We ran mBJ calculations in VASP on 16 crystals of space group C2 and collected their effective electron mass and effective hole mass in the table below. We did not relax the structures again here. They come from an earlier relaxation with r2SCAN. We list the mean atomic mass for reference only, since it comes from the formula and not from the calculations. A calculation like this cannot show whether each crystal can be made, and a few of them are known only on paper.

```
crystal,mean atomic mass (u),electron mass (mₑ),hole mass (mₑ)
Mg3Zn3In4N8,46.7,0.145,0.5
Mg2GeSnAs2P2,56.5,0.191,0.4
Ga3InHg2Se8,96.9,0.192,0.4
Mg2Ag4GeSnSe8,81.4,0.219,0.6
AlInHgTe2S2,94.5,0.229,0.5
MgZn2CdO4,41.4,0.384,1.4
CdSi2SnO7,36.3,0.459,1.9
Cu2B2SeS3,40.5,0.464,0.8
Si2CO6,18.2,0.598,3.3
SiGe2SnO8,35.0,0.776,4.3
Ta2Pb3O8,85.5,0.882,1.6
GeC3O8,19.7,1.058,2.7
Y3Sc3Ta2O14,44.9,1.436,2.2
WSnO5,54.6,1.691,4.3
LuYSi2O7,39.3,1.971,3.8
Y2TaNbO8,48.3,3.266,2.2
```

No crystal in the table has an effective electron mass above that of Y2TaNbO8 (3.266 mₑ) or below that of Mg3Zn3In4N8 (0.145 mₑ). On the whole, the effective hole mass goes up as the effective electron mass goes up. Expect some exceptions. For Y2TaNbO8 and SiGe2SnO8 the rule breaks down. The effective electron mass is 3.266 mₑ for Y2TaNbO8 and 0.776 mₑ for SiGe2SnO8, while the effective hole mass is 2.2 mₑ for Y2TaNbO8 and 4.3 mₑ for SiGe2SnO8, so the effective hole mass of Y2TaNbO8 is smaller. The mean effective electron mass is 2.224 mₑ among the 3 crystals that contain yttrium and 0.561 mₑ among the rest.